Bismuth-doped crystals and their density of states near the Fermi level, substitution energy and distance to the site's neighbours

Each row of the table is one of 11 bismuth-doped crystals. The columns give the density of states near the Fermi level, substitution energy and distance to the site's neighbours from PBEsol calculations. The unnamed code was used for all of them.

```
crystal	crystal structure	defect	DOS within 0.4 eV of the Fermi level (states/eV per atom)	substitution energy (eV)	mean distance to neighbours (Å)
TaC	rock salt	Bi-doped, cell of 54 atoms	0.28	7.36	2.3206
MoN	WC type	Bi-doped, cell of 36 atoms	0.53	5.02	2.3962
Ni4SiGe	Pmn2_1	Bi-doped, cell of 24 atoms	0.50	3.17	2.6169
SrNiCuAs2	I-4m2	Bi-doped, cell of 25 atoms	0.42	0.96	2.6717
Si2GeSn	P-6m2	Bi-doped, cell of 32 atoms	0.17	0.91	2.6909
Ni3Cu3Sb2	P-4m2	Bi-doped, cell of 32 atoms	0.54	1.01	2.7099
Si3Sn	P2_1/m	Bi-doped, cell of 32 atoms	0.24	0.81	2.7475
TaGe2	P6_222	Bi-doped, cell of 27 atoms	0.33	2.13	2.8865
Ti	P6/mmm	Bi-doped, cell of 36 atoms	1.20	0.24	2.9127
Hf2SiC	Pmn2_1	Bi-doped, cell of 32 atoms	0.47	1.02	2.9609
AuPdSn8	C222	Bi-doped, cell of 30 atoms	0.40	0.23	3.0173
```

The substitution energy and the distance to the site's neighbours tend to move in opposite directions. A higher substitution energy mostly comes with a smaller distance to the site's neighbours. Bi-doped TaGe2 and Bi-doped SrNiCuAs2 do not fit the tendency. Bi-doped TaGe2 has a higher substitution energy (2.13 eV, against 0.96 eV for Bi-doped SrNiCuAs2). Its distance to the site's neighbours is larger all the same (2.8865 Å, against 2.6717 Å). Each defect is neutral. The reference for its energy is exchange of atoms with the pure elements.